Crystals that contain gallium compared by band gap and mean nearest-neighbour distance

The table below lists the band gap and mean nearest-neighbour distance of 14 crystals that contain gallium, calculated with PBEsol in Quantum ESPRESSO.

```
crystal      structure  band gap (eV)  mean nearest-neighbour distance (Å)
SrGa4           I4/mmm          0.000                                2.712
GaP            WC type          0.000                                2.575
GaCuO2            P3m1          0.000                                1.898
Ga2BSb2As        I-4m2          0.000                                2.457
GaIn4As4P        I-4m2          0.000                                2.563
Al4GaBN6          P3m1          3.486                                1.812
GaIn2Sb3          Imm2          0.000                                2.706
Ga3Sb2As         I-4m2          0.000                                2.564
Ga3SbN2           P3m1          0.000                                2.079
GaAlN2          Pca2_1          2.977                                1.902
Ti4AlGa3          Pmmm          0.000                                2.768
YAl2Ga4InN8         Cm          1.639                                1.941
NbGa10Mo           R-3          0.000                                2.678
AlGa2As3          Imm2          0.884                                2.451
```

We can see a general tendency here: where the mean nearest-neighbour distance is larger, the band gap is mostly smaller. The tendency does not hold for AlGa2As3 and GaCuO2. With a larger mean nearest-neighbour distance (2.451 Å against 1.898 Å), AlGa2As3 still has a larger band gap (0.884 eV against 0.000 eV). With PBEsol, the calculated band gaps are usually smaller than those obtained in measurements. Calculations of this kind do not tell us whether all of these crystals can actually be made, and some of them exist only on paper.